This page gives calculated basal-plane phonon-limited resistivity at 300 K and Drude plasma energy for 19 crystals of space group P6/mmm. The calculations were done in the unnamed plane-wave code at the r2SCAN level. The mean atomic mass column is taken from the formula rather than from the calculations.

```json
[
  {"crystal": "MgB2", "basal-plane phonon-limited resistivity at 300 K (μΩ cm)": 6.7, "Drude plasma energy (eV)": 7.09, "mean atomic mass (u)": 15.3},
  {"crystal": "AlB2", "basal-plane phonon-limited resistivity at 300 K (μΩ cm)": 4.2, "Drude plasma energy (eV)": 9.16, "mean atomic mass (u)": 16.2},
  {"crystal": "ScB2", "basal-plane phonon-limited resistivity at 300 K (μΩ cm)": 8.5, "Drude plasma energy (eV)": 5.59, "mean atomic mass (u)": 22.2},
  {"crystal": "TiCu2", "basal-plane phonon-limited resistivity at 300 K (μΩ cm)": 27.8, "Drude plasma energy (eV)": 5.20, "mean atomic mass (u)": 58.3},
  {"crystal": "LuB2", "basal-plane phonon-limited resistivity at 300 K (μΩ cm)": 10.1, "Drude plasma energy (eV)": 5.85, "mean atomic mass (u)": 65.5},
  {"crystal": "HfB2", "basal-plane phonon-limited resistivity at 300 K (μΩ cm)": 4.7, "Drude plasma energy (eV)": 4.86, "mean atomic mass (u)": 66.7},
  {"crystal": "TaB2", "basal-plane phonon-limited resistivity at 300 K (μΩ cm)": 11.7, "Drude plasma energy (eV)": 9.35, "mean atomic mass (u)": 67.5},
  {"crystal": "SrZn5", "basal-plane phonon-limited resistivity at 300 K (μΩ cm)": 18.3, "Drude plasma energy (eV)": 6.01, "mean atomic mass (u)": 69.1},
  {"crystal": "Ni3CuSn2", "basal-plane phonon-limited resistivity at 300 K (μΩ cm)": 14.9, "Drude plasma energy (eV)": 4.63, "mean atomic mass (u)": 79.5},
  {"crystal": "In2Ni3Sn", "basal-plane phonon-limited resistivity at 300 K (μΩ cm)": 18.6, "Drude plasma energy (eV)": 5.08, "mean atomic mass (u)": 87.4},
  {"crystal": "InNi3Sn2", "basal-plane phonon-limited resistivity at 300 K (μΩ cm)": 18.9, "Drude plasma energy (eV)": 4.48, "mean atomic mass (u)": 88.1},
  {"crystal": "LaCu2", "basal-plane phonon-limited resistivity at 300 K (μΩ cm)": 16.8, "Drude plasma energy (eV)": 5.26, "mean atomic mass (u)": 88.7},
  {"crystal": "In2Ni3Au", "basal-plane phonon-limited resistivity at 300 K (μΩ cm)": 15.7, "Drude plasma energy (eV)": 5.12, "mean atomic mass (u)": 100.4},
  {"crystal": "Ni3AuSn2", "basal-plane phonon-limited resistivity at 300 K (μΩ cm)": 15.1, "Drude plasma energy (eV)": 4.67, "mean atomic mass (u)": 101.7},
  {"crystal": "TaCu2", "basal-plane phonon-limited resistivity at 300 K (μΩ cm)": 42.6, "Drude plasma energy (eV)": 4.85, "mean atomic mass (u)": 102.7},
  {"crystal": "SrGa2Pt3", "basal-plane phonon-limited resistivity at 300 K (μΩ cm)": 34.2, "Drude plasma energy (eV)": 5.76, "mean atomic mass (u)": 135.4},
  {"crystal": "CaPt5", "basal-plane phonon-limited resistivity at 300 K (μΩ cm)": 20.4, "Drude plasma energy (eV)": 5.07, "mean atomic mass (u)": 169.2},
  {"crystal": "BaAu2", "basal-plane phonon-limited resistivity at 300 K (μΩ cm)": 15.4, "Drude plasma energy (eV)": 4.18, "mean atomic mass (u)": 177.1},
  {"crystal": "Hf", "basal-plane phonon-limited resistivity at 300 K (μΩ cm)": 34.9, "Drude plasma energy (eV)": 3.49, "mean atomic mass (u)": 178.5}
]
```

There is a rough trend that the Drude plasma energy is lower where the mean atomic mass is higher. SrGa2Pt3 and HfB2 go the other way. Although the mean atomic mass of SrGa2Pt3 (135.4 u) is higher than that of HfB2 (66.7 u), the Drude plasma energy of SrGa2Pt3 (5.76 eV) is higher than that of HfB2 (4.86 eV). We see this again for CaPt5 compared with InNi3Sn2: the mean atomic mass is 169.2 u for CaPt5 and 88.1 u for InNi3Sn2, so CaPt5 has the higher mean atomic mass, but the Drude plasma energy of CaPt5 is higher at 5.07 eV versus 4.48 eV. With a mean atomic mass of 66.7 u for HfB2 and 67.5 u for TaB2, the two are almost equal there, yet the Drude plasma energy is 4.86 eV against 9.35 eV. Looking at the 6 crystals that contain boron, their Drude plasma energy averages 6.98 eV. The other crystals average 4.91 eV.